## Crystals that contain gallium and their volumes per atom

We calculated the volumes per atom of 13 crystals that contain gallium with MACE-MPA-0+D3(BJ), using MACE 0.3.16, and collected the results in the table. Mean atomic masses were taken from the formulas, not from the calculations. Some of these crystals exist only on paper, and calculations like these do not show which of them can be made.

| crystal | structure | mean atomic mass (u) | volume per atom (Å³) |
|---|---|---|---|
| AlGaO3 | Pm | 28.94 | 9.75 |
| LiGaSi | half-Heusler | 34.92 | 16.10 |
| Al2GaP3 | P3m1 | 36.10 | 20.19 |
| Al2Ga4AsP5 | Pmm2 | 46.89 | 20.64 |
| Al2GaIn2P5 | Cm | 50.82 | 22.40 |
| AlGa3SeS3 | P3m1 | 51.41 | 22.83 |
| Ga2CdS4 | spinel | 54.30 | 19.82 |
| AgGaS2 | I-42d | 60.43 | 21.29 |
| Ga8As5P3 | P2 | 64.08 | 21.82 |
| GaBiO3 | C2/m | 65.34 | 13.61 |
| GaIn2P3 | Imm2 | 65.38 | 24.02 |
| AlGaIn2As4 | Cm | 78.25 | 25.59 |
| Ga4Te2SeS | P3m1 | 80.64 | 26.42 |

Crystals with a larger volume per atom mostly have a higher mean atomic mass as well. An exception is Al2GaIn2P5: its volume per atom is larger than that of GaBiO3 (22.40 Å³ against 13.61 Å³), yet its mean atomic mass is lower (50.82 u against 65.34 u).